A table of density, mean nearest-neighbour distance and band gap for crystals of four elements

Below are 12 crystals of four elements. For each one the table gives the density, mean nearest-neighbour distance and band gap, as calculated with PBE+D3 in VASP.

```
crystal,structure,density (g/cm³),mean nearest-neighbour distance (Å),band gap (eV)
Ca4Li2CdAg,R-3m,3.0,3.26,0.000
AlBPN,R3m,3.0,1.77,0.780
Al4TeSe2S,P3m1,3.4,2.48,0.863
MgGeCS,Pmm2,3.5,2.12,0.500
Rb2Sn2H5Br,P4/mmm,3.7,2.47,0.000
Cd3Br2Cl2F2,Fmmm,3.8,2.40,2.207
AlGaAsN,P3m1,4.6,2.07,0.000
Ga4TeSe2S,P3m1,4.8,2.47,0.596
Ga3SbAsP,P3m1,5.0,2.45,0.000
NaBiCl2F2,P4mm,5.2,2.56,2.834
In4TeSe2S,P3m1,5.3,2.69,0.228
SrLa2Cu2O6,I4/mmm,6.6,2.12,0.000
```

No clear pattern connects density with band gap across the table.

Band gaps from PBE+D3 usually come out smaller than measured ones.